Below are 10 films with (100) faces with their surface energy and work function, each calculated in GPAW 26.7.0 using PBEsol.

```
crystal       crystal structure   film  surface energy (J/m²)  work function (eV)
AlGa(100)                  C2/m  4.7 Å                  0.735                 4.3
Cu2AgSn(100)               Pmmn  8.8 Å                  0.898                 4.6
MgCu2O3(100)               Pmmn  6.0 Å                  1.026                 4.5
InNi2Bi(100)             Pmn2_1  8.0 Å                  1.041                 4.3
InNi2Sb(100)             Pmn2_1  5.7 Å                  1.307                 4.6
TaWO4(100)                 Cmmm  7.0 Å                  1.500                 5.0
ZrNiSi2(100)             Pmn2_1  5.8 Å                  1.663                 4.2
PdIrSi2(100)             Pmn2_1  3.5 Å                  1.675                 4.7
Al4CuIr(100)               I422  6.0 Å                  1.732                 4.3
NbWSi4(100)                C2/m  8.0 Å                  2.332                 4.3
```

The surface energy and the work function show no clear relation here. Crystals that contain silicon (3 in the table) average 1.890 J/m² in surface energy, against 1.177 J/m² for the others. Of all entries, AlGa(100) shows the lowest surface energy, 0.735 J/m², and NbWSi4(100) the highest surface energy, 2.332 J/m².